We calculated the electron affinity, in-plane Young's modulus and band gap of 7 single layers that contain nitrogen with PBE, using Quantum ESPRESSO. The results are summarized in the table.

| crystal | electron affinity (eV) | in-plane Young's modulus (N/m) | band gap (eV) |
|---|---|---|---|
| AlB3N4 | 1.5 | 181 | 4.058 |
| AlBN2 | 2.0 | 148 | 3.348 |
| Al3BN4 | 2.4 | 135 | 2.958 |
| HfNCl | 4.3 | 126 | 2.428 |
| GaN | 3.1 | 110 | 2.172 |
| HfBrN | 4.2 | 135 | 2.078 |
| HfIN | 4.0 | 148 | 1.045 |

- The band gap ranges from 1.045 eV for HfIN to 4.058 eV for AlB3N4.
- In most cases, a crystal whose electron affinity is larger has a smaller band gap.
- One exception is HfNCl. Its electron affinity of 4.3 eV is larger than the 4.0 eV of HfIN, but its band gap, 2.428 eV, is larger than that of HfIN, 1.045 eV.
- On average, the band gap is 3.455 eV for the 3 crystals that contain boron, and 1.931 eV for the rest.